## Values of densities obtained for crystals that contain oxygen

The table below lists the densities of 9 crystals that contain oxygen, as calculated with PET-OMat-S+D3(BJ) in UPET. The mean atomic mass given in the table was not a result of the calculations but followed from the chemical formula.

| crystal | structure | mean atomic mass (u) | density (g/cm³) |
|---|---|---|---|
| Li3CuO3 | P4_2/mnm | 19 | 3.344 |
| MgSiO3 | R-3 | 20 | 3.761 |
| BeMoO4 | F-43m | 28 | 2.365 |
| MgZnSiGeO6 | R3 | 29 | 5.018 |
| Li3TaO4 | Pmn2_1 | 33 | 4.972 |
| ZrAl2PbO6 | P4/mmm | 45 | 7.275 |
| BaTi2PbO6 | R3m | 54 | 6.932 |
| InBrO | Pmmn | 70 | 5.383 |
| Bi2SeO5 | Aem2 | 72 | 7.455 |

- The mean atomic mass and the density generally rose together: a higher mean atomic mass mostly went with a higher density.
- Compared with ZrAl2PbO6, InBrO had a higher mean atomic mass, 70 u against 45 u, and yet a lower density, 5.383 g/cm³ against 7.275 g/cm³, contrary to the tendency.
- InBrO was the less dense of the two even though its atoms were heavier than those of ZrAl2PbO6. The reason was that they took up more room, with a volume per atom of 21.668 Å³ against 10.234 Å³.
- Of the crystals in the table, Bi2SeO5 had the highest density, at 7.455 g/cm³, and BeMoO4 the lowest, at 2.365 g/cm³.